For 8 films with (100) faces, the ionisation energy and minimum direct gap given here were computed at the optB88-vdW level using CP2K.

| crystal | crystal structure | film | ionisation energy (eV) | minimum direct gap (eV) |
|---|---|---|---|---|
| SrS3(100) | Aea2 | 10.1 Å | 4.7 | 0.889 |
| Sc2GeTe2Se2(100) | Imm2 | 8.5 Å | 4.9 | 0.634 |
| RbAuI3(100) | C2/m | 11.7 Å | 5.2 | 0.574 |
| ZrO2(100) | P4_2/nmc | 8.9 Å | 5.6 | 3.018 |
| HfNF(100) | Pmn2_1 | 5.0 Å | 5.7 | 2.215 |
| TiO2(100) | I4_1/amd | 5.7 Å | 7.2 | 2.567 |
| HfSnO4(100) | Cmmm | 6.8 Å | 8.0 | 1.585 |
| NaBF4(100) | Cmcm | 6.8 Å | 9.7 | 7.958 |

A higher ionisation energy usually goes with a larger minimum direct gap in this table. One departure concerns HfSnO4(100) and ZrO2(100). The ionisation energy is 8.0 eV for HfSnO4(100) and 5.6 eV for ZrO2(100), while the minimum direct gap is 1.585 eV and 3.018 eV respectively, so the minimum direct gap of HfSnO4(100) is smaller despite the higher ionisation energy. The ionisation energies range from 4.7 eV for SrS3(100) to 9.7 eV for NaBF4(100).